Listed here are 9 crystals that contain tin together with their formation energy, maximum zone-centre phonon frequency without LO shift, mean nearest-neighbour distance and minimum optical phonon frequency, as calculated in UPET at the PET-OMat-S level.

| crystal | formation energy (eV/atom) | max. phonon at Γ, no LO shift (cm⁻¹) | mean nearest-neighbour distance (Å) | min. optical phonon at Γ (cm⁻¹) |
|---|---|---|---|---|
| Y2NiSnS6 (P-6m2) | -1.058 | 401.87 | 2.4646 | -70.8 |
| LaYRh6Sn4 (P6/mmm) | -0.605 | 271.04 | 2.7725 | -66.9 |
| Nb3SnS8 (P-4m2) | -0.525 | 371.34 | 2.4910 | -100.0 |
| Pd12Sn3Sb (Pmm2) | -0.467 | 190.77 | 2.8069 | 34.9 |
| SnPbTeS (R3m) | -0.402 | 160.89 | 3.0234 | 28.7 |
| Li4InAgSn2 (R-3m) | -0.325 | 329.17 | 2.8345 | 51.8 |
| Ti2SiSn (Pmmm) | -0.292 | 311.39 | 2.7505 | 35.0 |
| GaGeSnSb3Te8 (Pm) | -0.060 | 161.06 | 2.9419 | 15.8 |
| Ge3Sn (P-4m2) | 0.041 | 247.92 | 2.5694 | 55.8 |

Y2NiSnS6 has the highest maximum zone-centre phonon frequency without LO shift in the table, at 401.87 cm⁻¹, while SnPbTeS has the lowest, at 160.89 cm⁻¹. Crystals with a higher maximum zone-centre phonon frequency without LO shift generally have a smaller mean nearest-neighbour distance, though not without exception. Compare Li4InAgSn2 and Ge3Sn: the maximum zone-centre phonon frequency without LO shift is higher for Li4InAgSn2 (329.17 cm⁻¹ as opposed to 247.92 cm⁻¹), yet the mean nearest-neighbour distance of Li4InAgSn2 is larger, at 2.8345 Å against 2.5694 Å. Imaginary frequencies are listed here as negative numbers, and any such entry means that this form of the structure is not stable.